### Computed ionisation energy and band gap for films that contain indium

For 15 films that contain indium, the table gives the ionisation energy and band gap as obtained from PBEsol calculations carried out with SIESTA 5.4.2. The crystal structures used here had been relaxed beforehand with PBE.

| crystal | crystal structure | film | ionisation energy (eV) | band gap (eV) |
|---|---|---|---|---|
| InCu3O2(0001) | R-3m | 9.8 Å | 4.6 | 0.229 |
| ScInN2(010) | C2/m | 6.5 Å | 4.2 | 0.380 |
| In4P3N(11-20) | R3m | 10.2 Å | 5.1 | 0.524 |
| AgInTe2(11-20) | R3m | 9.3 Å | 5.0 | 0.568 |
| GaInSbAs(11-20) | P3m1 | 6.6 Å | 5.0 | 0.771 |
| YAl2InN4(11-20) | P3m1 | 5.1 Å | 4.1 | 0.807 |
| AlInCdO4(11-20) | R3m | 5.0 Å | 5.5 | 0.847 |
| Ga3InAs4(010) | Cm | 6.2 Å | 5.2 | 0.931 |
| YInB2N4(010) | Cm | 7.2 Å | 4.2 | 1.128 |
| In2S3(0001) | R-3c | 6.0 Å | 5.9 | 1.264 |
| Al2GaIn2P5(010) | Cm | 8.0 Å | 5.4 | 1.348 |
| In2Ge2O7(110) | C2/m | 5.3 Å | 7.2 | 1.401 |
| GaInO3(0001) | R-3 | 19.1 Å | 6.2 | 1.439 |
| GaInN2(110) | I-42d | 3.4 Å | 5.5 | 1.528 |
| ScZnInO4(11-20) | R3m | 6.9 Å | 5.4 | 1.769 |

If the crystals are compared in pairs, the one with the higher ionisation energy mostly has the larger band gap too. The trend does not hold for In4P3N(11-20) and YInB2N4(010). With 5.1 eV, In4P3N(11-20) has the higher ionisation energy (against 4.2 eV for YInB2N4(010)), but its band gap is smaller: 0.524 eV against 1.128 eV. A further exception is found for In2S3(0001) and ScZnInO4(11-20). The ionisation energy of In2S3(0001) is higher (5.9 eV against 5.4 eV), yet its band gap is smaller (1.264 eV against 1.769 eV). The largest band gap in the table belongs to ScZnInO4(11-20) (1.769 eV), the smallest to InCu3O2(0001) (0.229 eV). With 5.5 eV and 5.4 eV, AlInCdO4(11-20) and ScZnInO4(11-20) are close in ionisation energy, yet their band gap is 0.847 eV and 1.769 eV respectively.